Crystals with the fcc structure compared by lattice parameter a and density

The lattice parameter a and density listed here for 7 crystals with the fcc structure are calculated values (BLYP+D3(BJ), VASP).

```
crystal  a (Å)  density (g/cm³)
Cs       7.555             2.05
Cu       3.547             9.46
Rb       6.929             1.71
Ti       3.959             5.12
W        4.013            18.89
Pt       3.955            20.95
Al       3.961             2.88
```

The lattice parameter a is largest for Cs (7.555 Å) and smallest for Cu (3.547 Å). On the whole, the density is lower for crystals whose lattice parameter a is larger. The tendency fails for W compared with Ti. Its lattice parameter a is larger (4.013 Å against 3.959 Å), but its density is higher (18.89 g/cm³ against 5.12 g/cm³). With almost equal lattice parameters a, 3.959 Å for Ti and 4.013 Å for W, the two crystals still differ clearly in density: 5.12 g/cm³ against 18.89 g/cm³.